# Table of ionisation energy, band gap and electron affinity for sheets that contain molybdenum

Using VASP 6.6.1 with HSE03, I obtained the ionisation energy, band gap and electron affinity of 6 sheets that contain molybdenum, listed in the table below. I took the geometries from a prior relaxation with PBE.

| crystal | ionisation energy (eV) | band gap (eV) | electron affinity (eV) |
|---|---|---|---|
| MoS3 | 7.056 | 1.80 | 5.254 |
| MoS2 | 6.251 | 1.99 | 4.264 |
| Mo2SeS3 | 6.039 | 1.92 | 4.121 |
| Mo3Se2S4 | 5.994 | 1.89 | 4.105 |
| Mo2TeS3 | 5.660 | 1.78 | 3.885 |
| MoTe2 | 5.130 | 1.38 | 3.746 |

There is a general tendency for the band gap to be larger when the electron affinity is larger. For MoS3 and Mo2SeS3, the trend is reversed: MoS3 has the larger electron affinity of the two (5.254 eV and 4.121 eV), but the band gap of MoS3 (1.80 eV) is smaller than that of Mo2SeS3 (1.92 eV). In this set, the band gap is largest for MoS2 and smallest for MoTe2.